Calculated change in volume per atom and distance to the site's neighbours for point defects in crystals that contain iron

We start from 11 point defects in crystals that contain iron. For each of them the table gives the change in volume per atom and distance to the site's neighbours, calculated at the EAM level with LAMMPS 22 Jul 2025.

```
crystal    crystal structure                      defect  change in volume (%)  mean distance to neighbours (Å)
Fe7Co4Ni3             P4/mmm                    14.3% Cu                 0.571                             2.66
Fe2Ni3Pt3               Pmm2                    16.7% Pd                 0.575                             2.62
FeNi                  P4/mmm                      25% Cu                 1.451                             2.53
FeNiPt2               P4/mmm                      25% Co                -0.024                             2.62
Fe2Co3Ni3              P-4m2                    16.7% Pd                 2.719                             2.56
Fe6CoPt               P4/mmm  Al-doped, cell of 32 atoms                 0.966                             2.49
Fe3Pt             Cu3Au type  Pb-doped, cell of 32 atoms                 4.649                             2.73
FeCo2Pt                 C2/m                    5.56% Ni                -0.122                             2.56
FeNi4                   I4/m  Co-doped, cell of 30 atoms                 0.062                             2.50
Fe8CoNi7                P2/m                    14.3% Cu                 0.729                             2.54
Fe3Ni8Pt                Pmmm                    12.5% Co                 0.174                             2.50
```

The distance to the site's neighbours ranges from 2.49 Å for Al-doped Fe6CoPt to 2.73 Å for Pb-doped Fe3Pt. Sorting the crystals by change in volume per atom does not bring any order into the distance to the site's neighbours.